## Computed mean nearest-neighbour distance, bulk modulus and Young's modulus for crystals of space group C2/m

All values of mean nearest-neighbour distance, bulk modulus and Young's modulus in the table refer to 9 crystals of space group C2/m and were computed with MACE 0.3.16 at the MACE-MPA-0 level.

```
crystal	mean nearest-neighbour distance (Å)	bulk modulus (GPa)	Young's modulus (GPa)
WMoSi4	2.611	278.4	460
Co3Pt2	2.570	234.2	267
ZrHfN2	2.261	262.9	335
LaLuO3	2.254	118.8	94
Sc5InN6	2.237	186.6	333
La2AlGaO6	2.029	178.3	163
La2YCu3O6	1.965	104.3	91
Sc2Ga2SiO8	1.858	147.5	185
HfGeO4	1.853	141.4	80
```

The mean nearest-neighbour distance ranges from 1.853 Å for HfGeO4 to 2.611 Å for WMoSi4. A larger mean nearest-neighbour distance is mostly found in crystals whose Young's modulus is also higher. For Sc2Ga2SiO8 and LaLuO3 the tendency does not hold. With 185 GPa, the Young's modulus of Sc2Ga2SiO8 is higher than the 94 GPa of LaLuO3, yet its mean nearest-neighbour distance, 1.858 Å, is smaller than 2.254 Å.